We calculated the density and volume per atom of 11 crystals of space group P2 that contain silicon with r2SCAN in GPAW 26.7.0. The results are collected in the table.

| crystal | density (g/cm³) | volume per atom (Å³) |
|---|---|---|
| ZrWSi4 | 7.2 | 14.845 |
| ZrTaSi4 | 6.9 | 15.454 |
| ZrHfTi2Si4Ge4 | 6.6 | 16.053 |
| TiTaMoSi6 | 6.5 | 13.953 |
| TiNbWSi6 | 6.5 | 13.976 |
| ZrTiSi2Ge2 | 5.8 | 16.173 |
| ZrMoSi4 | 5.6 | 14.879 |
| ZrTiNb4Si12 | 5.3 | 14.807 |
| TiVMoSi6 | 5.0 | 13.333 |
| ZrVSi4 | 4.8 | 14.644 |
| Si4GeSn3 | 4.4 | 25.505 |

- Among these crystals, the volume per atom is largest for Si4GeSn3, at 25.505 Å³, and smallest for TiVMoSi6, at 13.333 Å³.
- Within this set, knowing the density of a crystal says little about its volume per atom.
- The density equals the mean atomic mass divided by the volume per atom. With the mass in u and the volume in Å³, multiplying by 1.6605 gives g/cm³.
- The 3 crystals that contain germanium have a mean volume per atom of 19.244 Å³. For the others, the mean is 14.486 Å³.